## Computed elastic constant C44, bulk modulus, minimum optical phonon frequency and Young's modulus of crystals that contain niobium

For 10 crystals that contain niobium, the elastic constant C44, bulk modulus, minimum optical phonon frequency and Young's modulus were calculated with PBE in the unnamed plane-wave code. The results are given below.

```
crystal            structure  C44 (GPa)  bulk modulus (GPa)  min. optical phonon at Γ (cm⁻¹)  Young's modulus (GPa)
NbMoN2                  P3m1      226.7                 327                              129                  526.4
NbMoN2                 P-3m1      256.5                 327                              188                  512.8
TiTa2NbC4                R3m      231.5                 297                               98                  510.4
NbV3C4                 Pm-3m      183.3                 298                              206                  510.3
HfNbAlC                P-3m1      120.0                 152                               67                  270.4
TiNbAl2Ru4              R-3m      102.7                 219                              140                  266.1
TiNbO4               P-42_1m       94.1                 207                              106                  245.3
YNbBe2Si2              P-3m1      118.9                 125                              165                  241.2
SrNbO3      cubic perovskite       60.4                 174                               86                  209.5
Li2TaNbO6                 R3       60.6                 111                              139                  168.5
```

- The largest and smallest values of elastic constant C44 are found for NbMoN2 (P-3m1) (256.5 GPa) and SrNbO3 (60.4 GPa) respectively.
- As a rule, the elastic constant C44 rises as the Young's modulus rises, although individual crystals deviate.
- The tendency does not hold for NbMoN2 (P3m1) and NbMoN2 (P-3m1). Although NbMoN2 (P3m1) has a higher Young's modulus (526.4 GPa against 512.8 GPa), its elastic constant C44 is lower (226.7 GPa against 256.5 GPa).
- Of the crystals listed, 3 contain oxygen. Their mean elastic constant C44 is 71.7 GPa, while the others average 177.1 GPa.